### Calculated basal-plane Drude plasma energy and mean nearest-neighbour distance of crystals that contain vanadium

The table below gives the basal-plane Drude plasma energy and mean nearest-neighbour distance for 13 crystals that contain vanadium, all of them calculated with PBE in VASP. The calculations do not indicate which of these crystals can be synthesized, and some of them are purely hypothetical.

```json
[
  {"crystal": "VB2", "structure": "P6/mmm", "basal-plane Drude plasma energy (eV)": 5.700, "mean nearest-neighbour distance (Å)": 1.92},
  {"crystal": "V2N", "structure": "rutile", "basal-plane Drude plasma energy (eV)": 4.221, "mean nearest-neighbour distance (Å)": 1.96},
  {"crystal": "VCr2N3", "structure": "R32", "basal-plane Drude plasma energy (eV)": 4.073, "mean nearest-neighbour distance (Å)": 2.03},
  {"crystal": "VMoC", "structure": "P3m1", "basal-plane Drude plasma energy (eV)": 4.745, "mean nearest-neighbour distance (Å)": 2.06},
  {"crystal": "Ta2VN3", "structure": "P-6", "basal-plane Drude plasma energy (eV)": 2.716, "mean nearest-neighbour distance (Å)": 2.06},
  {"crystal": "TiVMoC2", "structure": "R3m", "basal-plane Drude plasma energy (eV)": 4.054, "mean nearest-neighbour distance (Å)": 2.09},
  {"crystal": "TaVMoC2", "structure": "R3m", "basal-plane Drude plasma energy (eV)": 5.214, "mean nearest-neighbour distance (Å)": 2.12},
  {"crystal": "NbVCN", "structure": "P3m1", "basal-plane Drude plasma energy (eV)": 4.363, "mean nearest-neighbour distance (Å)": 2.15},
  {"crystal": "HfVWC3", "structure": "P3m1", "basal-plane Drude plasma energy (eV)": 4.445, "mean nearest-neighbour distance (Å)": 2.17},
  {"crystal": "VWAsC", "structure": "R3m", "basal-plane Drude plasma energy (eV)": 3.620, "mean nearest-neighbour distance (Å)": 2.23},
  {"crystal": "VP2", "structure": "P6/mmm", "basal-plane Drude plasma energy (eV)": 8.224, "mean nearest-neighbour distance (Å)": 2.47},
  {"crystal": "V2AlCu", "structure": "P3m1", "basal-plane Drude plasma energy (eV)": 3.761, "mean nearest-neighbour distance (Å)": 2.64},
  {"crystal": "VW", "structure": "P4/mmm", "basal-plane Drude plasma energy (eV)": 6.671, "mean nearest-neighbour distance (Å)": 2.67}
]
```

At 8.224 eV, the basal-plane Drude plasma energy of VP2 is the highest in the table. The lowest basal-plane Drude plasma energy, 2.716 eV, belongs to Ta2VN3. I see no systematic connection between the mean nearest-neighbour distance and the basal-plane Drude plasma energy in these data. Splitting the table, the 4 crystals that contain nitrogen average 3.843 eV in basal-plane Drude plasma energy, while the others average 5.159 eV.